Calculated values (PBEsol, SIESTA) of the maximum atomic spin moment and maximum gap near the Fermi level are tabulated for 11 point defects in crystals that contain oxygen. Relaxation of the structures had been done with PBE in advance.

| crystal | crystal structure | defect | max. spin moment of an atom (μB) | max. gap near the Fermi level (eV) |
|---|---|---|---|---|
| GaInCu2O4 | P-3m1 | Pt-doped, cell of 32 atoms | 0.3 | 0.39 |
| Mn2CrO6 | – | V-doped, sheet, cell of 36 atoms | 2.9 | 0.51 |
| TiO2 | Pnma | N-doped, cell of 24 atoms | 0.7 | 1.28 |
| MgZn2O3 | Cmc2_1 | Mg vacancy, cell of 23 atoms | 0.4 | 1.53 |
| CaMoO4 | I4_1/a | 6.25% N | 0.6 | 2.13 |
| ZrTiPb2O6 | Pmm2 | 25% Bi | 0.4 | 2.26 |
| LaYO3 | Cm | H interstitial, cell of 31 atoms | 0.1 | 2.94 |
| MgO | wurtzite | Mg vacancy, cell of 35 atoms | 0.4 | 3.07 |
| CsAlO2 | Fd-3m | Al vacancy, cell of 31 atoms | 0.7 | 3.69 |
| KBe2BO3F2 | R32 | B vacancy, cell of 35 atoms | 0.8 | 4.75 |
| BeSO4 | I-4 | Be vacancy, cell of 29 atoms | 0.3 | 6.19 |

No clear relation between the maximum gap near the Fermi level and the maximum atomic spin moment is seen in this table. Of all entries, the maximum gap near the Fermi level is largest for the Be vacancy in BeSO4, at 6.19 eV, and smallest for Pt-doped GaInCu2O4, at 0.39 eV.